Films with (11-20) faces: electron affinity, band gap and ionisation energy

For 13 films with (11-20) faces, the table reports the electron affinity, band gap and ionisation energy, computed at the HSE06@PBE level in GPAW. Structural relaxation was carried out separately, with PBE, before the properties were computed.

| crystal | crystal structure | film | electron affinity (eV) | band gap (eV) | ionisation energy (eV) |
|---|---|---|---|---|---|
| Ge2SnTeSe2(11-20) | P3m1 | 6.2 Å | 4.090 | 1.00 | 5.087 |
| GeSnSe2(11-20) | R3m | 6.2 Å | 3.965 | 1.00 | 4.967 |
| AlGa2As2P(11-20) | P3m1 | 8.0 Å | 3.810 | 1.83 | 5.639 |
| Al2GaSb3(11-20) | P3m1 | 4.4 Å | 3.474 | 1.88 | 5.349 |
| InAlN2(11-20) | R3m | 6.7 Å | 4.172 | 1.90 | 6.069 |
| ZnCdTe2(11-20) | P3m1 | 9.0 Å | 3.464 | 2.41 | 5.871 |
| Al2SbP(11-20) | R3m | 4.1 Å | 3.382 | 2.53 | 5.915 |
| ZnCd2SeS2(11-20) | P3m1 | 6.2 Å | 3.869 | 2.66 | 6.531 |
| Al2GaP3(11-20) | P3m1 | 3.9 Å | 3.449 | 2.93 | 6.383 |
| ZnCdSeS(11-20) | P3m1 | 6.2 Å | 3.733 | 2.94 | 6.673 |
| MgZnSeS(11-20) | P3m1 | 6.1 Å | 3.109 | 3.62 | 6.725 |
| ZnBeO2(11-20) | P3m1 | 5.9 Å | 3.287 | 4.32 | 7.606 |
| MgBeO2(11-20) | P3m1 | 7.6 Å | 1.689 | 5.00 | 6.693 |

ZnCdSeS(11-20) and MgBeO2(11-20) differ little in the ionisation energy, at 6.673 eV and 6.693 eV, but their band gap, 2.94 eV and 5.00 eV, is distinctly different. As a tendency, the band gap is larger for crystals whose ionisation energy is higher. AlGa2As2P(11-20) and Al2GaSb3(11-20) run against the tendency: with an ionisation energy of 5.639 eV against 5.349 eV, AlGa2As2P(11-20) has the higher ionisation energy, whereas its band gap, 1.83 eV against 1.88 eV, is smaller.